Calculated densities of states near the Fermi level of 9 crystals of space group P3m1. Method LDA, program SIESTA 5.4.2. Crystal structures relaxed with PBEsol before these calculations. The mean atomic mass is not calculated but taken from the formula.

| crystal | mean atomic mass (u) | DOS within 0.2 eV of the Fermi level (states/eV per atom) |
|---|---|---|
| AgAuPd2Sb2 | 126.87 | 0.406 |
| AuGe2SbTe5 | 122.44 | 0.543 |
| In2Cu2Au | 110.74 | 0.252 |
| GaCuSe2 | 72.80 | 0.172 |
| Al3NiPt | 66.94 | 0.207 |
| GaCuS2 | 49.35 | 0.086 |
| Al4SbAsN2 | 41.58 | 0.271 |
| GaCuO2 | 41.32 | 0.413 |
| Si5C3 | 22.06 | 0.249 |

- Density of states near the Fermi level ranges from 0.086 states/eV per atom for GaCuS2 to 0.543 states/eV per atom for AuGe2SbTe5.
- Density of states near the Fermi level and mean atomic mass show no clear relation in this table.
- Density of states near the Fermi level hardly separates In2Cu2Au and Si5C3 (0.252 states/eV per atom, 0.249 states/eV per atom), but mean atomic mass does (110.74 u, 22.06 u).
- GaCuO2 0.413 states/eV per atom, GaCuS2 0.086 states/eV per atom, GaCuSe2 0.172 states/eV per atom: only one element changes, down a group, and density of states near the Fermi level does not move one way only.